For 7 crystals of space group P-6m2, the density, mean nearest-neighbour distance and density of states near the Fermi level were calculated with r2SCAN+D3(BJ) using VASP and are given below. The mean atomic mass is derived from the composition and does not depend on the calculations. These calculations do not show whether all of these crystals can be made, and some exist only on paper.

<table>
<tr><th>crystal</th><th>density (g/cm³)</th><th>mean atomic mass (u)</th><th>mean nearest-neighbour distance (Å)</th><th>DOS within 0.2 eV of the Fermi level (states/eV per atom)</th></tr>
<tr><td>TiTaTe2S2</td><td>6.661</td><td>91</td><td>2.62</td><td>0.69</td></tr>
<tr><td>ReWS4</td><td>7.674</td><td>83</td><td>2.40</td><td>0.58</td></tr>
<tr><td>TaMoTe2S2</td><td>7.471</td><td>99</td><td>2.60</td><td>0.57</td></tr>
<tr><td>TiNbS4</td><td>3.856</td><td>45</td><td>2.45</td><td>0.47</td></tr>
<tr><td>TaMoSe2S2</td><td>6.929</td><td>83</td><td>2.50</td><td>0.45</td></tr>
<tr><td>PtWS4</td><td>7.521</td><td>85</td><td>2.42</td><td>0.44</td></tr>
<tr><td>Ga2CdSiO6</td><td>5.433</td><td>38</td><td>1.86</td><td>0.06</td></tr>
</table>

Crystals with a larger mean nearest-neighbour distance mostly have a higher mean atomic mass as well. TiNbS4 does not follow this tendency: its mean nearest-neighbour distance is larger than that of ReWS4 (2.45 Å compared with 2.40 Å), yet its mean atomic mass is lower (45 u compared with 83 u). The largest mean nearest-neighbour distance belongs to TiTaTe2S2 (2.62 Å). The smallest belongs to Ga2CdSiO6 (1.86 Å).